### Computed distance to the site's neighbours and maximum atomic spin moment for a set of point defects in crystals that contain zinc

The distance to the site's neighbours and maximum atomic spin moment in this table belong to 10 point defects in crystals that contain zinc and result from calculations with r2SCAN in the unnamed plane-wave code.

| crystal | crystal structure | defect | mean distance to neighbours (Å) | max. spin moment of an atom (μB) |
|---|---|---|---|---|
| LaZn | CsCl type | Gd-doped, cell of 32 atoms | 3.1746 | 7.37 |
| ZnAg2SiTe4 | I-4 | 12.5% Sb | 2.8647 | 0.12 |
| ZnTe | zinc blende | Nb-doped, cell of 32 atoms | 2.7715 | 1.98 |
| Mg2ZnO3 | P-3m1 | P-doped, cell of 54 atoms | 2.3298 | 0.35 |
| ZnS | zinc blende | 12.5% Co | 2.3037 | 2.43 |
| ZnGeO3 | Pnma | In-doped, cell of 40 atoms | 2.1055 | 0.09 |
| ZnWO4 | P2/c | 12.5% N | 2.0483 | 0.63 |
| MgZn3O4 | P3m1 | N-doped, cell of 32 atoms | 1.9749 | 0.43 |
| MgZnSi2O6 | R3 | V-doped, cell of 40 atoms | 1.9129 | 0.80 |
| ZnSiO3 | Imm2 | 16.7% N | 1.8149 | 0.54 |

Gd-doped LaZn has the largest distance to the site's neighbours in the table, 3.1746 Å, and ZnSiO3 with 16.7% N has the smallest, 1.8149 Å. If you sort by maximum atomic spin moment, the distances to the site's neighbours come out with no clear pattern.